# Data brief on point defects in crystals that contain silicon: density of states near the Fermi level, outward shift of the neighbours, maximum shift of a host atom and defect formation energy

I ran PBE calculations in Quantum ESPRESSO on 9 point defects in crystals that contain silicon, and the table below collects their density of states near the Fermi level, outward shift of the neighbours, maximum shift of a host atom and defect formation energy.

```
crystal	crystal structure	defect	DOS within 0.4 eV of the Fermi level (states/eV per atom)	mean outward shift of neighbours (Å)	max. shift of a host atom (Å)	defect formation energy (eV)
VFeCoSi	F-43m	Co-on-V antisite, cell of 32 atoms	0.74	0.016	0.02	0.9
CaAl2Si2	P-3m1	Ca vacancy, +1% biaxial strain in the (0001) plane, cell of 29 atoms	0.25	-0.037	0.05	3.4
Si2Ge3C3	P3m1	Ge-on-Si antisite (site 1 of 2), cell of 32 atoms	0.13	0.051	0.06	0.7
WMoSi3Ge	P4mm	Ge-on-Mo antisite, cell of 24 atoms	0.31	0.064	0.10	5.1
Ta5Si3	P6_3/mcm	Si-on-Ta antisite (8-fold site), cell of 32 atoms	0.62	-0.025	0.14	2.9
W2SiGe	Pmm2	W vacancy (next to 2 Ge and 4 Si), cell of 31 atoms	0.47	-0.113	0.16	1.9
TaSiC2	P3m1	C vacancy (site 6 of 6), cell of 35 atoms	0.34	0.022	0.59	1.1
ZrSiC2	Pmc2_1	C-on-Si antisite, cell of 32 atoms	0.06	0.247	0.62	2.7
Si5GeC4	Imm2	Si vacancy (next to 3 C), cell of 29 atoms	0.08	0.042	1.93	0.7
```

The defect formation energy does not follow the maximum shift of a host atom in any clear way here. The 4 crystals that contain carbon have a mean defect formation energy of 1.3 eV. The others average 2.8 eV.